# Computed maximum gap near the Fermi level and distance to the site's neighbours of selected aluminium-doped crystals that contain oxygen

For 7 aluminium-doped crystals that contain oxygen, the maximum gap near the Fermi level and distance to the site's neighbours were calculated with PBEsol, using VASP, and are summarised in the table.

| crystal | crystal structure | defect | max. gap near the Fermi level (eV) | mean distance to neighbours (Å) |
|---|---|---|---|---|
| TiO2 | I4_1/amd | Al-doped, +2.4% biaxial strain in the (001) plane, cell of 24 atoms | 3.2 | 1.762 |
| LiTaO3 | R3c | Al-doped, cell of 40 atoms | 3.2 | 1.909 |
| ZnGa2O4 | spinel | Al-doped, cell of 28 atoms | 2.3 | 1.837 |
| Mg3Zn2O5 | R-3m | Al-doped, cell of 40 atoms | 2.3 | 1.975 |
| MgZn3O4 | P3m1 | Al-doped, cell of 48 atoms | 0.8 | 1.806 |
| ZnO | zinc blende | Al-doped, cell of 32 atoms | 0.6 | 1.800 |
| MgZn7O8 | P3m1 | Al-doped, cell of 48 atoms | 0.5 | 1.807 |

No consistent tendency linking the maximum gap near the Fermi level to the distance to the site's neighbours is observed in the table. Values of the distance to the site's neighbours range from 1.762 Å for Al-doped TiO2 to 1.975 Å for Al-doped Mg3Zn2O5.